The calculations cover 12 point defects in crystals that contain carbon. They were run with PBEsol in the unnamed plane-wave code. The table collects the resulting outward shift of the neighbours and defect formation energy.

| crystal | crystal structure | defect | mean outward shift of neighbours (Å) | defect formation energy (eV) |
|---|---|---|---|---|
| Si5GeSnC | Cm | Si vacancy (site 4 of 5), cell of 31 atoms | -0.5 | 0.187 |
| Si5Ge3C2 | Cm | C vacancy (site 1 of 2), cell of 29 atoms | -0.1 | 0.784 |
| Si5C | I-4m2 | Si vacancy (site 2 of 3), cell of 53 atoms | -0.3 | 0.854 |
| Nb10Si6C | P-31m | Si-on-Nb antisite (site 1 of 3), cell of 34 atoms | 0.0 | 1.356 |
| In2CS | P3m1 | S vacancy, cell of 35 atoms | -0.1 | 2.394 |
| Si9C | R3m | Si vacancy (site 6 of 9), cell of 39 atoms | -0.4 | 2.765 |
| Ta4Nb4CN3 | P3m1 | N vacancy (site 2 of 3), cell of 47 atoms | 0.0 | 3.488 |
| Nb2WCN2 | Amm2 | N vacancy (next to 2 Nb and 4 W), cell of 29 atoms | 0.0 | 3.893 |
| SnC | P6_3mc | Sn-on-C antisite (site 1 of 3), cell of 48 atoms | 0.3 | 4.551 |
| NbVC2 | R-3m | V vacancy, cell of 27 atoms | 0.0 | 5.089 |
| Ti4Al2WC3 | R3m | Ti vacancy (site 3 of 4), cell of 39 atoms | 0.1 | 5.840 |
| ZrHfC2 | R-3m | Hf vacancy, cell of 27 atoms | 0.1 | 9.703 |

The Hf vacancy in ZrHfC2 has the highest defect formation energy here, 9.703 eV. The Si vacancy in Si5GeSnC has the lowest, 0.187 eV. The defect formation energy and the outward shift of the neighbours tend to go together. A higher defect formation energy mostly comes with a larger outward shift of the neighbours.

The Si vacancy in Si9C and the C vacancy in Si5Ge3C2 do not fit the tendency. The Si vacancy in Si9C has a higher defect formation energy (2.765 eV, against 0.784 eV for the C vacancy in Si5Ge3C2). Its outward shift of the neighbours is smaller all the same (-0.4 Å, against -0.1 Å). Consider the 5 crystals that contain silicon. Their defect formation energy averages 1.189 eV. For all other crystals, the average is 4.994 eV.

We treat only neutral defects. The energies assume atoms come from or go to the pure elements.